## Values of surface energy, work function, density of states near the Fermi level and mean nearest-neighbour distance for films with (110) faces

Listed below are 7 films with (110) faces with their surface energy, work function, density of states near the Fermi level and mean nearest-neighbour distance. All values were computed with LDA using CP2K.

| crystal | crystal structure | film | surface energy (J/m²) | work function (eV) | DOS within 0.2 eV of the Fermi level (states/eV per atom) | mean nearest-neighbour distance (Å) |
|---|---|---|---|---|---|---|
| YMg(110) | CsCl type | 16.1 Å | 1.10 | 3.93 | 1.2 | 3.2054 |
| MgIn(110) | P4/mmm | 6.9 Å | 0.70 | 4.08 | 0.5 | 3.1310 |
| TiAg(110) | P4/nmm | 8.1 Å | 1.99 | 4.24 | 1.1 | 2.7464 |
| Mo(110) | bcc | 13.4 Å | 3.44 | 5.12 | 0.8 | 2.6447 |
| MoSi2(110) | I4/mmm | 11.4 Å | 2.59 | 4.68 | 0.4 | 2.5260 |
| MgNi(110) | CsCl type | 8.5 Å | 1.27 | 3.76 | 0.5 | 2.5134 |
| Co(110) | fcc | 3.7 Å | 3.15 | 4.20 | 1.5 | 2.2836 |

The density of states near the Fermi level ranges from 0.4 states/eV per atom for MoSi2(110) to 1.5 states/eV per atom for Co(110). The data show no systematic dependence of surface energy on density of states near the Fermi level.